# Computed lattice parameter a, maximum zone-centre phonon frequency without LO shift and minimum direct gap of crystals of space group I-42m

The table lists the lattice parameter a, maximum zone-centre phonon frequency without LO shift and minimum direct gap of 9 crystals of space group I-42m, calculated with PBE in GPAW 26.7.0.

```
crystal     a (Å)  max. phonon at Γ, no LO shift (cm⁻¹)  minimum direct gap (eV)
Li3PS4      5.594                                   518                     2.77
KNa2PS4     7.079                                   517                     2.58
KAg2PS4     6.617                                   498                     1.98
KLaTi2O6    5.534                                   773                     1.95
Li3PSe4     5.963                                   418                     1.87
KTaAg2S4    6.625                                   417                     1.25
Ca2GaCuSe4  6.062                                   230                     0.89
NiSi3P4     5.215                                   488                     0.51
GaCd2CuS4   5.624                                   316                     0.49
```

In most pairs of crystals, the one with the larger minimum direct gap also has the higher maximum zone-centre phonon frequency without LO shift. Compare KNa2PS4 with KLaTi2O6: KNa2PS4 has the larger minimum direct gap (2.58 eV versus 1.95 eV) but the lower maximum zone-centre phonon frequency without LO shift (517 cm⁻¹ versus 773 cm⁻¹). Crystals that contain potassium (4 of them) reach a mean maximum zone-centre phonon frequency without LO shift of 551 cm⁻¹, against 394 cm⁻¹ for the rest. The minimum direct gap barely separates KAg2PS4 (1.98 eV) from KLaTi2O6 (1.95 eV), while the maximum zone-centre phonon frequency without LO shift does: 498 cm⁻¹ against 773 cm⁻¹.